Point defects in crystals that contain silicon: calculated defect formation energy, maximum shift of a host atom and maximum gap near the Fermi level

The table below lists the defect formation energy, maximum shift of a host atom and maximum gap near the Fermi level of 11 point defects in crystals that contain silicon, as calculated with LDA in CP2K.

| crystal | crystal structure | defect | defect formation energy (eV) | max. shift of a host atom (Å) | max. gap near the Fermi level (eV) |
|---|---|---|---|---|---|
| Si | I-43m | F interstitial, cell of 47 atoms | −2.49 | 0.772 | 0.74 |
| ZrSi2Ge2SnN8 | Pm | Si-on-Ge antisite (site 2 of 2), cell of 28 atoms | −2.15 | 0.097 | 2.27 |
| SnSiO4 | I4_1/amd | Si-on-Sn antisite, cell of 36 atoms | −0.47 | 0.349 | 1.99 |
| Si3Ge | P3m1 | Si-on-Ge antisite, cell of 36 atoms | −0.10 | 0.034 | 0.34 |
| Si2Ge | P3m1 | Si-on-Ge antisite (site 2 of 4), cell of 36 atoms | 0.02 | 0.034 | 0.46 |
| Si6Ge7Sn | R3 | Sn-on-Si antisite (site 1 of 2), cell of 28 atoms | 0.26 | 0.163 | 0.51 |
| Si3Sn | R3 | Si-on-Sn antisite (site 3 of 3), cell of 24 atoms | 0.41 | 0.162 | 0.26 |
| Si3Ge3N8 | C2 | O interstitial, cell of 29 atoms | 0.96 | 0.517 | 2.90 |
| SiSe2 | Ibam | Se vacancy, cell of 47 atoms | 1.54 | 0.362 | 1.34 |
| SiGeSn2O8 | Cmm2 | O interstitial, cell of 25 atoms | 2.48 | 0.556 | 1.99 |
| SiC | P6_3mc | C-on-Si antisite (site 1 of 3), cell of 48 atoms | 3.25 | 0.221 | 1.55 |

In this table, defect formation energy and maximum shift of a host atom show no clear relation to each other. Looking at the defect formation energy column, the C-on-Si antisite in SiC stands at the top with 3.25 eV, whereas the F interstitial in Si, at −2.49 eV, has the lowest defect formation energy of the table. The defect energies are for neutral defects, where atoms are exchanged with the pure elements.